### Density and formation energy of crystals that contain lead

The table below lists the density and formation energy of 12 crystals that contain lead, calculated with MACE-MPA-0 in MACE. The mean atomic mass in the table is not a result of the calculations but follows directly from the formula.

```json
[
  {"crystal": "CaZr2PbO6 (Pmm2)", "density (g/cm³)": 5.802, "formation energy (eV/atom)": -2.944, "mean atomic mass (u)": 52.6},
  {"crystal": "Zr2HfPb3O9 (P3m1)", "density (g/cm³)": 8.255, "formation energy (eV/atom)": -2.640, "mean atomic mass (u)": 75.1},
  {"crystal": "BaSrPb2O6 (P4mm)", "density (g/cm³)": 7.534, "formation energy (eV/atom)": -1.801, "mean atomic mass (u)": 73.5},
  {"crystal": "BaCaPb2O6 (P4/mmm)", "density (g/cm³)": 7.221, "formation energy (eV/atom)": -1.724, "mean atomic mass (u)": 68.8},
  {"crystal": "MgCdPb2O4 (Pm)", "density (g/cm³)": 6.455, "formation energy (eV/atom)": -1.518, "mean atomic mass (u)": 76.9},
  {"crystal": "Sc2PbB2S7 (R32)", "density (g/cm³)": 2.552, "formation energy (eV/atom)": -0.864, "mean atomic mass (u)": 45.3},
  {"crystal": "ScTaPb2S6 (Fm-3m)", "density (g/cm³)": 5.916, "formation energy (eV/atom)": -0.786, "mean atomic mass (u)": 83.3},
  {"crystal": "GePbS2O2 (Cmmm)", "density (g/cm³)": 5.941, "formation energy (eV/atom)": -0.564, "mean atomic mass (u)": 62.7},
  {"crystal": "SnPbSeS (P4/mmm)", "density (g/cm³)": 6.554, "formation energy (eV/atom)": -0.482, "mean atomic mass (u)": 109.2},
  {"crystal": "FePb2TeSe2 (P3m1)", "density (g/cm³)": 7.851, "formation energy (eV/atom)": -0.247, "mean atomic mass (u)": 126.0},
  {"crystal": "Si5Ge6Pb (P3m1)", "density (g/cm³)": 4.655, "formation energy (eV/atom)": 0.102, "mean atomic mass (u)": 65.3},
  {"crystal": "Si5Ge6Pb (Cm)", "density (g/cm³)": 4.705, "formation energy (eV/atom)": 0.103, "mean atomic mass (u)": 65.3}
]
```

Of all entries, Zr2HfPb3O9 has the highest density, at 8.255 g/cm³, while Sc2PbB2S7 has the lowest density, at 2.552 g/cm³. Where a crystal has a higher density than another, its mean atomic mass is in most cases higher as well.

Exceptions exist, such as BaCaPb2O6 compared with ScTaPb2S6. The density of BaCaPb2O6 (7.221 g/cm³) is higher than that of ScTaPb2S6 (5.916 g/cm³), but its mean atomic mass (68.8 u) is lower than 83.3 u. ScTaPb2S6 is the less dense of the two even though its atoms are heavier. This is explained by the room they take up: the volume per atom is 23.4 Å³ for ScTaPb2S6 against 15.8 Å³ for BaCaPb2O6. Since density is mean atomic mass divided by volume per atom, the larger volume more than offsets the heavier atoms. Of the crystals listed, 6 contain oxygen. Their mean density is 6.868 g/cm³, against 5.372 g/cm³ for the remainder. The mean atomic mass of MgCdPb2O4 (76.9 u) and that of SnPbSeS (109.2 u) differ clearly, even though their density is almost the same (6.455 g/cm³ and 6.554 g/cm³).